We calculated the minimum direct gap and mean nearest-neighbour distance of 11 crystals that contain antimony. The method was PBEsol. The program was VASP 6.6.1. The results are collected in the table below.

```
crystal              minimum direct gap (eV)  mean nearest-neighbour distance (Å)
LiZn3SbO6 (R-3c)                       1.528                                1.982
AuW2SbO8 (P2)                          1.426                                1.892
ScCdSbS4 (I-4)                         1.357                                2.480
B2SbP (P3m1)                           1.147                                2.035
BiSbS3 (Pnma)                          1.135                                2.596
Ti4CoIr3Sb4 (P-43m)                    0.885                                2.572
CsNa2Sb (Heusler)                      0.796                                3.459
Al8Sb6AsP (Amm2)                       0.662                                2.543
Cs4NiPdSb4 (C2/m)                      0.578                                2.952
AlIn3SbP3 (R3m)                        0.347                                2.492
Al2In2Sb3As (Pmm2)                     0.324                                2.650
```

Let us start with the mean nearest-neighbour distance. CsNa2Sb has the largest mean nearest-neighbour distance in the table, at 3.459 Å. AuW2SbO8 has the smallest, at 1.892 Å. A pattern appears when we sort by mean nearest-neighbour distance. As the mean nearest-neighbour distance becomes larger, the minimum direct gap mostly becomes smaller. Some crystals may break the pattern. Not every crystal follows this trend. Compare BiSbS3 with AlIn3SbP3. BiSbS3 has the larger mean nearest-neighbour distance of the two, 2.596 Å against 2.492 Å. Yet its minimum direct gap is larger, 1.135 eV against 0.347 eV. The mean nearest-neighbour distance hardly differs between ScCdSbS4 (2.480 Å) and AlIn3SbP3 (2.492 Å). The minimum direct gap differs clearly: 1.357 eV for ScCdSbS4, 0.347 eV for AlIn3SbP3.